I calculated the density of states near the Fermi level, formation energy and Fermi velocity of 7 crystals that contain tantalum with r2SCAN, using VASP 6.6.1, and the values are collected in the table below. The mean atomic mass I list is simply worked out from the formula of each crystal.

```
crystal,DOS within 0.2 eV of the Fermi level (states/eV per atom),mean atomic mass (u),formation energy (eV/atom),mean Fermi velocity (×10⁵ m/s)
TaAgW2 (Cmm2),0.5,164,0.237,5.058
Ta3Ag (P2/m),0.9,163,0.257,3.771
TaMoN2 (Imm2),0.3,76,-0.918,5.028
TaNbN2 (P-3m1),0.3,75,-1.130,4.372
TaMoC2 (R3m),0.6,75,0.080,3.881
TaMoC2 (P4/mmm),0.5,75,-0.305,7.057
TaNbC2 (Imm2),0.8,74,-0.274,3.232
```

Where the formation energy is higher, the density of states near the Fermi level is mostly higher as well. I'd point out TaAgW2 and TaNbC2 as a counterexample. TaAgW2 has a formation energy of 0.237 eV/atom and TaNbC2 one of -0.274 eV/atom, while their densities of states near the Fermi level are 0.5 states/eV per atom and 0.8 states/eV per atom, so the density of states near the Fermi level of TaAgW2 is lower. The formation energy ranges from -1.130 eV/atom for TaNbN2 up to 0.257 eV/atom for Ta3Ag.